The table below gives the minimum direct gap, electron affinity and ionisation energy of 12 films with (001) faces. All values were obtained from rSCAN calculations carried out in VASP. Prior to these calculations, all structures were relaxed with PBEsol.

| crystal | crystal structure | film | minimum direct gap (eV) | electron affinity (eV) | ionisation energy (eV) |
|---|---|---|---|---|---|
| Li2PtF6(001) | P4_2/mnm | 13.7 Å | 2.844 | 4.681 | 7.52 |
| NaSi2(001) | P4_132 | 6.4 Å | 0.338 | 3.974 | 4.30 |
| AgCl(001) | rock salt | 10.9 Å | 2.720 | 4.091 | 5.69 |
| TaNO(001) | P2_1/c | 7.7 Å | 2.186 | 5.057 | 7.24 |
| Sb3N5(001) | Cmcm | 15.6 Å | 0.491 | 5.604 | 6.02 |
| Sc2SnSe2O3(001) | – | 10 Å, Se at the surface | 0.213 | 5.495 | 5.71 |
| RbBr(001) | – | 10 Å, Rb at the surface | 4.939 | 1.229 | 6.17 |
| SnTe(001) | rock salt | 15.7 Å | 0.328 | 3.819 | 4.09 |
| LiF(001) | rock salt | 4.0 Å | 7.771 | 0.506 | 8.20 |
| Cs2RbBr3(001) | – | 10 Å, Cs at the surface | 4.899 | 0.852 | 5.73 |
| SnF2(001) | P4_12_12 | 12.4 Å | 4.357 | 2.218 | 5.98 |
| TiO2(001) | Pnma | 18.1 Å | 3.115 | 3.946 | 6.98 |

In general, the minimum direct gap tends to be smaller where the electron affinity is larger. Li2PtF6(001) and SnTe(001) depart from this pattern: with 4.681 eV against 3.819 eV, Li2PtF6(001) has the larger electron affinity, yet its minimum direct gap of 2.844 eV is larger than the 0.328 eV found for SnTe(001). The mean electron affinity is 4.833 eV for the 3 crystals that contain oxygen and 2.997 eV for those that do not. Sb3N5(001) shows the largest electron affinity (5.604 eV) and LiF(001) the smallest (0.506 eV).